The maximum shift of a host atom and defect formation energy of 9 point defects in crystals that contain indium were obtained from PBEsol calculations run in VASP 6.6.1, and the results are tabulated here.

| crystal | crystal structure | defect | max. shift of a host atom (Å) | defect formation energy (eV) |
|---|---|---|---|---|
| AlGa2InP4 | I-42m | Al-on-Ga antisite, cell of 32 atoms | 0.005 | -0.37 |
| ScNbInC | P-6m2 | In vacancy (next to 6 In and 6 Sc), cell of 31 atoms | 0.035 | 1.73 |
| MgGaInO4 | R3m | Mg-on-Ga antisite, cell of 28 atoms | 0.107 | 0.40 |
| Ga4InSb5 | R3m | Ga-on-Sb antisite (site 5 of 5), cell of 30 atoms | 0.262 | 0.99 |
| AlGaInN3 | P3m1 | N vacancy (next to 3 Ga and 1 In), cell of 23 atoms | 0.289 | 2.81 |
| In2S3 | R-3c | Cu interstitial, cell of 31 atoms | 0.292 | 1.09 |
| Al2In4Sb3P3 | P3m1 | P vacancy (site 2 of 3), cell of 35 atoms | 0.674 | 2.41 |
| In2SbP | R3m | P interstitial, cell of 29 atoms | 1.638 | 1.83 |
| GaIn3SbP3 | Pm | In interstitial, cell of 33 atoms | 2.572 | 2.29 |

The defect formation energy tended to follow the maximum shift of a host atom. Crystals whose maximum shift of a host atom was larger generally showed a higher defect formation energy. The P interstitial in In2SbP and the N vacancy in AlGaInN3 went against this. With a maximum shift of a host atom of 1.638 Å, the P interstitial in In2SbP exceeded the N vacancy in AlGaInN3, at 0.289 Å, yet the defect formation energy of the P interstitial in In2SbP was 1.83 eV and thus lower than the 2.81 eV of the N vacancy in AlGaInN3. The N vacancy in AlGaInN3 and the Cu interstitial in In2S3 had nearly the same maximum shift of a host atom, 0.289 Å and 0.292 Å, but clearly different defect formation energies, 2.81 eV and 1.09 eV. No crystal in the table had a defect formation energy above that of the N vacancy in AlGaInN3, which was 2.81 eV, or below that of the Al-on-Ga antisite in AlGa2InP4, which was -0.37 eV.

The defects carried no charge. Their energies referred to exchange of atoms with the pure elements.